Project table of crystals of space group P-3m1 that contain palladium with elastic constant C12 and Debye temperature

This table holds the elastic constant C12 and Debye temperature for 11 crystals of space group P-3m1 that contain palladium. None of it is measured: the numbers were computed with PBEsol, using VASP 6.6.1. No calculation is needed for the mean atomic mass: it follows from the chemical formula.

```
crystal	C12 (GPa)	mean atomic mass (u)	elastic Debye temperature (K)
Al3Pd2	97	58.8	450.36
Pd3Si2	143	75.1	275.03
CuPdSb2	97	103.4	236.71
NiPdSn2	112	100.6	275.61
NiPd	165	82.6	338.27
PdPtSe2	140	114.9	124.81
InAuPd2	124	131.2	207.82
PdPtSn2	126	134.7	232.20
Ni2Pd	156	74.6	426.71
PdPtTe2	121	139.2	175.46
Na2PdC2	21	35.3	326.90
```

The Debye temperature ranges from 124.81 K for PdPtSe2 up to 450.36 K for Al3Pd2. Where the Debye temperature is higher, the mean atomic mass is usually lower. For PdPtSn2 and PdPtSe2 the rule breaks down. The Debye temperature is 232.20 K for PdPtSn2 and 124.81 K for PdPtSe2, while the mean atomic mass is 134.7 u for PdPtSn2 and 114.9 u for PdPtSe2, so the mean atomic mass of PdPtSn2 is higher.